Band gaps for crystals of space group R-3 that contain oxygen

The data set covers 8 crystals of space group R-3 that contain oxygen. Their band gaps are computed values, from HSE06@PBE calculations run in GPAW 26.7.0. Geometry relaxation was done separately with LDA, and the resulting structures were used as they stood. Mean atomic mass depends only on the formula, so it is listed as given rather than computed.

```
crystal    mean atomic mass (u)  band gap (eV)
MgSiO3                    20.08          8.428
MgGeO3                    28.99          6.073
LiAsO3                    25.97          5.595
Li2TaNbO6                 38.37          4.916
MgSnO3                    38.20          4.616
Li2HfMoO6                 38.43          4.023
GaInO3                    46.51          3.536
Li2NbBiO6                 41.18          3.185
```

Of the crystals listed, Li2NbBiO6 has the smallest band gap (3.185 eV) and MgSiO3 the largest (8.428 eV). Sorting the table by band gap shows that the mean atomic mass is mostly lower where the band gap is larger, though not in every case. The trend does not hold for MgGeO3 and LiAsO3. Although MgGeO3 has the larger band gap of the two (6.073 eV versus 5.595 eV), its mean atomic mass of 28.99 u is higher than that of LiAsO3 (25.97 u). Averaged over the 3 entries that contain magnesium, the band gap is 6.372 eV, compared with 4.251 eV for the rest. Not every crystal in this data set has necessarily been made. The calculations do not settle that question, and some entries are purely theoretical.